We calculated the density and volume per atom of 11 crystals that contain copper. The method was PBE, and the program was the unnamed code. The results are in the table. The mean atomic mass came from the formula alone, not from the calculations.

```
crystal                 mean atomic mass (u)  density (g/cm³)  volume per atom (Å³)
Cu3Re (Cu3Au type)                     94.21            12.22                 12.80
NiCu4 (I4/m)                           62.58             8.89                 11.68
Cu3N (ReO3 type)                       51.16             6.07                 13.99
Cu2H3 (C2)                             26.02             5.78                  7.48
CuF (wurtzite)                         41.27             5.67                 12.09
GaCuSe2 (chalcopyrite)                 72.80             5.34                 22.64
Mg3HfCu (P4/mmm)                       62.99             4.72                 22.15
Al5Cu3 (P4/mmm)                        40.69             4.69                 14.42
Al2Cu (P4_2/nmc)                       39.17             4.04                 16.12
Al4Cu (I4/m)                           34.29             3.69                 15.44
CsCu2 (fluorite)                       86.67             3.23                 44.52
```

We saw a tendency in the table. Where the density was higher, the volume per atom was mostly smaller. An exception appeared with Cu3Re. Its density of 12.22 g/cm³ exceeded the 5.78 g/cm³ of Cu2H3. Its volume per atom of 12.80 Å³ was nonetheless larger than that of Cu2H3, which was 7.48 Å³. Cu3Re had the larger volume per atom, yet it was the denser crystal. Its atoms were heavier on average: 94.21 u against 26.02 u for Cu2H3. Density is mean atomic mass over volume per atom. The heavier atoms more than made up for the extra room.

Measured volumes are usually slightly smaller than those from PBE. Densities from PBE are accordingly slightly low.